We calculate the formation energy, maximum zone-centre phonon frequency without LO shift and bulk modulus of 18 crystals that contain selenium with PET-OMat-S, using UPET 0.3.1, and collect the results below.

```
crystal             formation energy (eV/atom)  max. phonon at Γ, no LO shift (cm⁻¹)  bulk modulus (GPa)
Mg3HgTe2Se2 (Pmmm)                       -0.70                                   241                  50
Ba3Te2Se (P-6m2)                         -1.83                                   136                  29
Mg2Cd3SeS4 (R3m)                         -0.93                                   351                  52
ZnCd2Hg2Se5 (Imm2)                       -0.46                                   193                  45
Cd4HgTe4Se (R3m)                         -0.42                                   171                  35
MnTeSe (P2_1/c)                          -0.22                                   318                  96
MgPb2Se2S (P-3m1)                        -0.76                                   246                  51
Hg2SeS (R-3m)                             0.00                                   161                  59
Mg6Te2SeS3 (P3m1)                        -1.17                                   375                  44
Pb6TeSe2S3 (P2/m)                        -0.50                                   183                  47
SrCd3Se4 (Pm-3m)                         -0.81                                   210                  53
MgHg4Se5 (I-4m2)                         -0.40                                   271                  42
Pb4TeSeS2 (C2/m)                         -0.50                                   175                  47
MgPb2SeS2 (P-3m1)                        -0.78                                   237                  54
NaBiSeS (R3m)                            -0.74                                   218                  38
Pb7Te6Se (C2/m)                          -0.43                                   112                  37
CdAg2SiSe2S2 (C2)                        -0.41                                   467                  50
Mg5SeS4 (C2/m)                           -1.39                                   307                  71
```

- Hg2SeS tops the table in formation energy with 0.00 eV/atom. Ba3Te2Se sits at the bottom with -1.83 eV/atom.
- In this set the formation energy does not follow the maximum zone-centre phonon frequency without LO shift in any clear way.
- For the 5 crystals that contain mercury, the formation energy averages -0.40 eV/atom. The rest average -0.81 eV/atom.